## The density and volume per atom of crystals that contain oxygen

For 12 crystals that contain oxygen, the density and volume per atom were calculated with PET-OMAD-S+D3(BJ) in UPET. The values are collected in the following table. Unlike the other columns, the mean atomic mass is obtained from the formula rather than from the calculations.

| crystal | mean atomic mass (u) | density (g/cm³) | volume per atom (Å³) |
|---|---|---|---|
| YNbO4 (C2/m) | 41.0 | 4.6 | 14.934 |
| ZrHf3O8 (C2/m) | 62.9 | 8.5 | 12.299 |
| Ba2TiSnO6 (P4/mmm) | 53.7 | 6.8 | 13.031 |
| Al3GaO6 (Cm) | 24.7 | 4.3 | 9.511 |
| SrMg3O4 (Pm-3m) | 28.1 | 4.0 | 11.544 |
| Ag2O (Pn-3m) | 77.2 | 7.6 | 16.884 |
| AlCuO2 (P6_3/mmc) | 30.6 | 5.2 | 9.710 |
| ScInO3 (R3c) | 41.6 | 5.8 | 11.955 |
| ZnBe3O4 (Amm2) | 19.6 | 3.9 | 8.248 |
| YScSi2O7 (C2) | 27.5 | 3.8 | 11.916 |
| Al3InO6 (R32) | 29.2 | 5.2 | 9.402 |
| AlGaO3 (Cm) | 28.9 | 4.9 | 9.840 |

The density ranges from 3.8 g/cm³ for YScSi2O7 to 8.5 g/cm³ for ZrHf3O8. Crystals with a higher mean atomic mass tend to have a higher density as well.

The comparison of YNbO4 with Al3InO6 departs from the trend: the mean atomic mass is 41.0 u for YNbO4 and 29.2 u for Al3InO6, but the density is 4.6 g/cm³ and 5.2 g/cm³, so YNbO4 has the lower value. YNbO4 has heavier atoms than Al3InO6, yet it is less dense. Its volume per atom is 14.934 Å³ against 9.402 Å³, and this accounts for the difference.